# Computed mean nearest-neighbour distance, band gap and formation energy of crystals that contain tellurium

The table below lists 9 crystals that contain tellurium with their mean nearest-neighbour distance, band gap and formation energy, all calculated with r2SCAN in the unnamed code.

\begin{tabular}{lrrrr}
\hline
crystal & structure & mean nearest-neighbour distance (Å) & band gap (eV) & formation energy (eV/atom) \\
\hline
Sc6TeO12 & R-3 & 1.996 & 4.31 & -3.342 \\
Mg2Cd2HgTe5 & R3m & 2.817 & 0.91 & -0.686 \\
MgZn2Cd2Te5 & R3m & 2.721 & 1.30 & -0.642 \\
MgZnTe2 & P-31m & 2.921 & 0.00 & -0.584 \\
TaNbTe4Se4 & P2 & 2.721 & 0.00 & -0.454 \\
Al2Te5 & I4/m & 2.705 & 1.50 & -0.402 \\
GePb4Te5 & R-3m & 3.194 & 0.89 & -0.392 \\
ZnTeH4N2 & P2\_1 & 1.355 & 2.76 & -0.228 \\
PtPbTeSe & P4/mmm & 2.885 & 0.00 & -0.148 \\
\hline
\end{tabular}

The band gap and the mean nearest-neighbour distance mostly move in opposite directions here. A crystal with a larger band gap usually has a smaller mean nearest-neighbour distance. One exception is GePb4Te5 compared with TaNbTe4Se4: GePb4Te5 has the larger band gap of the two (0.89 eV against 0.00 eV), yet its mean nearest-neighbour distance is larger (3.194 Å against 2.721 Å).